We used UPET 0.3.1 with PET-OMAD-S+D3(BJ) to calculate the minimum optical phonon frequency and mean nearest-neighbour distance of 9 crystals that contain oxygen, and the table summarizes what came out. The mean atomic mass listed in the table is taken from the formula rather than from the calculations.

```
crystal                    min. optical phonon at Γ (cm⁻¹)  mean nearest-neighbour distance (Å)  mean atomic mass (u)
PbTiO3 (cubic perovskite)                             -128                                2.108                    61
Li2VBiO6 (R3)                                          138                                1.903                    37
CO2 (R-3c)                                              11                                1.169                    15
GeO2 (P3_221)                                          118                                1.750                    35
BeO (wurtzite)                                         301                                1.636                    13
Si2N2O (Cmc2_1)                                        174                                1.667                    20
WSnO5 (I4mm)                                          -158                                1.854                    55
Zn3CdO4 (P3m1)                                          42                                1.974                    47
WSnO5 (Pm)                                             -90                                1.895                    55
```

The minimum optical phonon frequency and the mean atomic mass broadly move in opposite directions: a higher minimum optical phonon frequency usually comes with a lower mean atomic mass. A counterexample is Li2VBiO6, whose minimum optical phonon frequency (138 cm⁻¹) is higher than that of CO2 (11 cm⁻¹) but whose mean atomic mass (37 u) is higher than the value for CO2 (15 u). The highest minimum optical phonon frequency in the table belongs to BeO, at 301 cm⁻¹, while WSnO5 (I4mm) has the lowest, at -158 cm⁻¹. Negative values among the phonon frequencies in the table represent imaginary frequencies. Their presence means that this form of the structure is not stable.